Here we list 11 crystals of space group P-4m2 together with their densities of states near the Fermi level. The values are results of HSE06 calculations that we run in the unnamed code. We relax the crystal structures with r2SCAN before these calculations. The column for mean atomic mass comes from the formula alone.

```
crystal   mean atomic mass (u)  DOS within 0.2 eV of the Fermi level (states/eV per atom)
Al2RuMo5                  79.3                                                       0.40
Al2WMo5                   89.7                                                       0.38
Zr2AlSb3                  95.8                                                       0.30
Zr2CuSb3                 101.9                                                       0.31
Zr2GaSb3                 102.9                                                       0.29
Zr2PdSb3                 109.0                                                       0.39
TiIr2Mo5                 114.0                                                       0.63
TiPt2Mo5                 114.7                                                       0.79
NbIr2Mo5                 119.6                                                       0.81
NbPt2Mo5                 120.4                                                       0.78
TaIr2Mo5                 130.6                                                       0.77
```

- Most crystals that have a higher density of states near the Fermi level also show a higher mean atomic mass.
- Compare Al2RuMo5 with Zr2GaSb3: Al2RuMo5 has the higher density of states near the Fermi level, 0.40 states/eV per atom against 0.29 states/eV per atom, while its mean atomic mass of 79.3 u is lower than the 102.9 u of Zr2GaSb3.
- At the top of the range for density of states near the Fermi level stands NbIr2Mo5 with 0.81 states/eV per atom. At the bottom stands Zr2GaSb3 with 0.29 states/eV per atom.
- A mean density of states near the Fermi level of 0.65 states/eV per atom holds for the 7 crystals that contain molybdenum, against 0.32 states/eV per atom for the remaining ones.